# Calculated formation energy and net spin moment per atom, crystals of space group P2_1 that contain silicon

The table covers 11 crystals of space group P2_1 that contain silicon. Their formation energy and net spin moment per atom were not measured but calculated, using PBE as implemented in VASP. No calculation was needed for the mean atomic mass, which followed from the formula.

```
crystal     formation energy (eV/atom)  net moment per atom (μB)  mean atomic mass (u)
CrSi3P3                          -0.14                     0.000                  32.7
CrCoSi6P6                        -0.22                     0.214                  33.2
FeCoSi6P6                        -0.28                     0.070                  33.5
CoSi3P3                          -0.33                     0.000                  33.7
Co2Si5P7                         -0.28                     0.000                  33.9
MnCoSi11Ge                        0.12                     0.000                  35.4
CrCoSi2                          -0.41                     0.152                  41.8
Mn2SiGe                          -0.27                     0.506                  52.6
Fe2SiGe                          -0.27                     0.500                  53.1
FeCoSiGe                         -0.33                     0.265                  53.9
CoRuSiGe                         -0.37                     0.238                  65.2
```

A higher mean atomic mass tended to go with a larger net spin moment per atom in this table. An example that did not follow was MnCoSi11Ge against CrCoSi6P6. The mean atomic mass was 35.4 u for MnCoSi11Ge and 33.2 u for CrCoSi6P6, yet the net spin moment per atom of MnCoSi11Ge (0.000 μB) was smaller than that of CrCoSi6P6 (0.214 μB). With almost equal mean atomic masses, 53.1 u for Fe2SiGe and 53.9 u for FeCoSiGe, the two crystals still differed clearly in net spin moment per atom: 0.500 μB against 0.265 μB.